### Mean nearest-neighbour distance and estimated Vickers hardness in crystals that contain phosphorus from calculations

For 16 crystals that contain phosphorus, the mean nearest-neighbour distance and estimated Vickers hardness were calculated with GFN1-xTB. The calculations were done in tblite. The table shows the results.

```
crystal	structure	mean nearest-neighbour distance (Å)	estimated Vickers hardness (GPa)
BP	zinc blende	1.98	20.38
Al6SbAs4P	Cm	2.40	4.19
Al4As2PN	I-4	2.16	5.30
AlGa3InAs3P2	Cm	2.43	4.65
Al5Ga2InAs6P2	Pm	2.40	4.29
Ga7As2P5	R3m	2.45	5.32
In5As4P	Cm	2.61	2.31
Al2AsP	P3m1	2.39	4.98
Al8GaInP10	Cm	2.41	5.27
Al3Ga2As4P	R3m	2.42	4.68
Al2Ga4As3P3	C2	2.42	5.01
B6SbAsP4	C222	2.01	18.38
BP	R-3m	1.85	18.91
B2PN	Pmn2_1	1.69	28.36
Al3As2P	Cmc2_1	2.38	4.79
Al2Ga2BP5	R3m	2.29	5.84
```

Crystals with a higher estimated Vickers hardness tend to have a smaller mean nearest-neighbour distance. This is a general trend and not a strict rule. One exception can be seen when Ga7As2P5 is compared with Al6SbAs4P. Ga7As2P5 has the higher estimated Vickers hardness, 5.32 GPa against 4.19 GPa. But its mean nearest-neighbour distance is larger, 2.45 Å against 2.40 Å. The estimated Vickers hardness ranges from 2.31 GPa for In5As4P to 28.36 GPa for B2PN.